In the table, 9 films with (11-20) faces that contain sulfur are given with their minimum direct gap, ionisation energy and electron affinity, which were obtained from HSE06 calculations in VASP 6.6.1. All structures had been relaxed beforehand, with PBEsol.

| crystal | crystal structure | film | minimum direct gap (eV) | ionisation energy (eV) | electron affinity (eV) |
|---|---|---|---|---|---|
| GeSnTeS(11-20) | R3m | 8.2 Å | 1.2 | 4.90 | 3.793 |
| Zn3SeS2(11-20) | P3m1 | 7.7 Å | 3.5 | 6.59 | 3.130 |
| Pb2SeS(11-20) | R-3m | 4.3 Å | 2.5 | 5.22 | 2.945 |
| MgZn2S3(11-20) | P3m1 | 5.8 Å | 3.8 | 6.72 | 2.955 |
| LiAlS2(11-20) | R3m | 11.3 Å | 3.5 | 6.63 | 3.411 |
| MgZnCd2S4(11-20) | P3m1 | 10.0 Å | 3.2 | 6.69 | 3.485 |
| CdHgS2(11-20) | P3m1 | 6.2 Å | 2.7 | 6.51 | 3.864 |
| Ge2SnS3(11-20) | P3m1 | 3.8 Å | 2.0 | 5.27 | 3.590 |
| GeSn2Te2S(11-20) | P3m1 | 8.4 Å | 1.1 | 4.87 | 3.867 |

Of all crystals in the table, GeSn2Te2S(11-20) has the lowest ionisation energy (4.87 eV) and MgZn2S3(11-20) the highest (6.72 eV). A tendency can be seen for the minimum direct gap to be larger in crystals whose ionisation energy is higher. An exception is found for MgZnCd2S4(11-20) and Zn3SeS2(11-20): the ionisation energy of MgZnCd2S4(11-20) is higher (6.69 eV against 6.59 eV), yet its minimum direct gap is smaller (3.2 eV against 3.5 eV).